Calculated density, band gap and formation energy are given for 15 crystals that contain aluminium, using r2SCAN+D3(BJ) as implemented in VASP.

| crystal | structure | density (g/cm³) | band gap (eV) | formation energy (eV/atom) |
|---|---|---|---|---|
| AlB7As8 | Fmm2 | 3.8 | 0.67 | 0.39 |
| AlB7P8 | Fmm2 | 2.1 | 0.78 | 0.05 |
| AlAu | Cmmm | 11.3 | 0.00 | -0.27 |
| AlGaSbP | P3m1 | 4.3 | 0.00 | -0.28 |
| AlTe | R-3m | 4.1 | 1.27 | -0.43 |
| Al3SbP2 | P3m1 | 3.2 | 0.48 | -0.47 |
| AlBAsN | Amm2 | 3.3 | 1.64 | -0.65 |
| Al3B5N8 | P3m1 | 2.5 | 0.00 | -0.68 |
| AlAuS2 | I-42d | 5.8 | 1.33 | -0.75 |
| Al2Ga4Se3S3 | Cm | 4.0 | 1.74 | -0.83 |
| Al3B5N8 | Amm2 | 2.4 | 3.09 | -1.05 |
| AlAuF4 | Cmmm | 6.0 | 0.88 | -2.59 |
| AlGaO3 | Cmc2_1 | 4.9 | 3.82 | -2.65 |
| ZnAl2O4 | spinel | 4.7 | 4.84 | -2.98 |
| Al2O3 | C2/m | 3.7 | 5.66 | -3.39 |

We find the lowest formation energy for Al2O3, -3.39 eV/atom, and the highest for AlB7As8, 0.39 eV/atom. A larger band gap mostly goes with a lower formation energy, though not in every case. Compared with Al3B5N8 (P3m1), AlB7P8 has a larger band gap (0.78 eV versus 0.00 eV) and yet a higher formation energy (0.05 eV/atom versus -0.68 eV/atom). A mean formation energy of -3.01 eV/atom is found for the 3 crystals that contain oxygen. The remaining crystals average -0.63 eV/atom.